### Table of elastic constant C44 and shear modulus for crystals that contain iron

For 16 crystals that contain iron, the elastic constant C44 and shear modulus were calculated with PET-OMat-S using UPET 0.3.1. The results are given in the table.

| crystal | C44 (GPa) | shear modulus (GPa) |
|---|---|---|
| FeCoNi2 (I-4m2) | 135 | 85.6 |
| LiFe3Co3Si4 (R3m) | 65 | 82.7 |
| Li2FeCuO4 (I-4m2) | 82 | 81.3 |
| AlFe3O6 (R3) | 91 | 94.8 |
| MnFeCo3Pd3 (R-3m) | 61 | 71.0 |
| Fe2CoNi (R-3m) | 45 | 47.8 |
| Fe2PdPt5 (I4/mmm) | 103 | 79.3 |
| Ta4FeS8 (F-43m) | 32 | 23.6 |
| MnFeNi5Pd (P4/mmm) | 123 | 84.7 |
| FeNiSb (half-Heusler) | 30 | 27.6 |
| Fe6Ni5Pt (P4/mmm) | 121 | 90.0 |
| Sc2AlFeO6 (R3) | 87 | 87.0 |
| HfFe4W (P6_3mc) | 61 | 66.7 |
| FeNiPtMo (P4mm) | 135 | 100.4 |
| AlFe3H (Pm-3m) | 100 | 76.2 |
| RbFeNiAs2 (I-4m2) | 24 | 23.6 |

For the 3 crystals that contain platinum, the mean shear modulus is 89.9 GPa. For the remaining crystals it is 65.6 GPa. In general, the shear modulus is higher where the elastic constant C44 is higher. Compared with AlFe3O6, MnFeNi5Pd has a higher elastic constant C44 (123 GPa against 91 GPa) and nevertheless a lower shear modulus (84.7 GPa against 94.8 GPa).